Computed elastic constant C44 and formation energy of selected crystals that contain platinum

Below are the elastic constant C44 and formation energy of 12 crystals that contain platinum. None of these values is measured: each was calculated with PBEsol, using the unnamed plane-wave code.

| crystal | structure | C44 (GPa) | formation energy (eV/atom) |
|---|---|---|---|
| PtPbTeSe | P4/mmm | 12.2 | −0.08 |
| YPt6B2 | P6/mmm | 20.7 | −0.68 |
| Cu6PtRh | P-6m2 | 42.7 | −0.02 |
| Ni2Pt2SiGe | P4mm | 49.3 | −0.56 |
| Ag2PtIr | P4/mmm | 56.9 | 0.34 |
| Al5PtW2 | P4/mmm | 82.5 | −0.15 |
| Mg2TaPt3 | P4/mmm | 103.9 | −0.76 |
| Be2PtRu | P4/mmm | 111.5 | −0.49 |
| Al2PtMo | P4/mmm | 114.6 | −0.57 |
| TaAgPtRu | F-43m | 127.4 | −0.15 |
| Pt4W | I4/m | 163.1 | −0.29 |
| PtRhRu2 | P4mm | 200.0 | 0.00 |

In this table there is no clear relation between the elastic constant C44 and the formation energy. The formation energy ranges from −0.76 eV/atom for Mg2TaPt3 to 0.34 eV/atom for Ag2PtIr.